**Crystals of three elements, calculated formation energy, band gap and maximum zone-centre phonon frequency without LO shift**

We ran PBEsol calculations in GPAW 26.7.0 for 15 crystals of three elements. The table shows the resulting formation energy, band gap and maximum zone-centre phonon frequency without LO shift. The mean atomic mass is not a calculated result. It follows from the formula.

| crystal | structure | mean atomic mass (u) | formation energy (eV/atom) | band gap (eV) | max. phonon at Γ, no LO shift (cm⁻¹) |
|---|---|---|---|---|---|
| MgGeBi2 | I-42d | 128.72 | 0.10 | 0.0 | 229 |
| ZrHf3Se8 | P-42m | 104.87 | -1.06 | 0.3 | 235 |
| Cd4TeSe3 | P-43m | 101.77 | -0.51 | 0.4 | 179 |
| Ga2HgSe2 | C2/m | 99.60 | -0.39 | 1.0 | 316 |
| ScTaGe4 | F222 | 86.07 | -0.44 | 0.0 | 326 |
| Ti3TlC | Pm-3m | 72.00 | -0.55 | 0.0 | 657 |
| KSnP | P6_3mc | 62.93 | -0.38 | 0.9 | 311 |
| TiNiGe | half-Heusler | 59.73 | -0.75 | 0.7 | 291 |
| Zr3HfS8 | P-43m | 59.05 | -1.42 | 0.8 | 381 |
| BeGeAs2 | R3m | 57.87 | -0.11 | 0.0 | 530 |
| TaSbO5 | Pmc2_1 | 54.67 | -2.06 | 1.4 | 971 |
| Zn3BeS4 | P3m1 | 41.67 | -0.86 | 2.6 | 581 |
| Ti3GaC2 | P6_3/mmc | 39.56 | -0.88 | 0.0 | 674 |
| Mg3HgF8 | Pmmm | 35.46 | -2.93 | 2.8 | 593 |
| Mg4TiN4 | P-43m | 22.35 | -0.64 | 2.3 | 627 |

In this table, the mean atomic mass tends to drop as the maximum zone-centre phonon frequency without LO shift rises. The tendency does not hold for Ti3TlC compared with BeGeAs2. Ti3TlC has the higher maximum zone-centre phonon frequency without LO shift, 657 cm⁻¹ against 530 cm⁻¹. Its mean atomic mass of 72.00 u is still higher than the 57.87 u of BeGeAs2. Of all entries, TaSbO5 has the highest maximum zone-centre phonon frequency without LO shift, 971 cm⁻¹. Cd4TeSe3 has the lowest one, 179 cm⁻¹.